This table collects 9 crystals of space group P2/m. Their Debye temperature, mean nearest-neighbour distance and Poisson's ratio were calculated with MACE at the MACE-MPA-0 level.

```
crystal       elastic Debye temperature (K)  mean nearest-neighbour distance (Å)  Poisson's ratio
Y2Sc2AlInN6                             633                                 2.27             0.25
NaLiMn2O4                               583                                 2.05             0.26
NbMoAs4                                 422                                 2.59             0.27
Y2Sc2AlInP6                             359                                 2.70             0.33
Ta2W2CN                                 340                                 2.14             0.35
Ta2VMn                                  336                                 2.63             0.34
Y2Sc2AlInAs6                            294                                 2.79             0.31
PdPt5Sn8                                190                                 2.74             0.37
AgAu2Pt                                 187                                 2.86             0.39
```

At the upper end of the Poisson's ratio range is AgAu2Pt, with 0.39. At the lower end is Y2Sc2AlInN6, with 0.25. The Poisson's ratio mostly runs against the Debye temperature: when the Debye temperature is higher, the Poisson's ratio is usually lower. An example that goes the other way: the Debye temperature of Ta2W2CN (340 K) is higher than that of Y2Sc2AlInAs6 (294 K), and still Ta2W2CN has a higher Poisson's ratio, 0.35 compared with 0.31.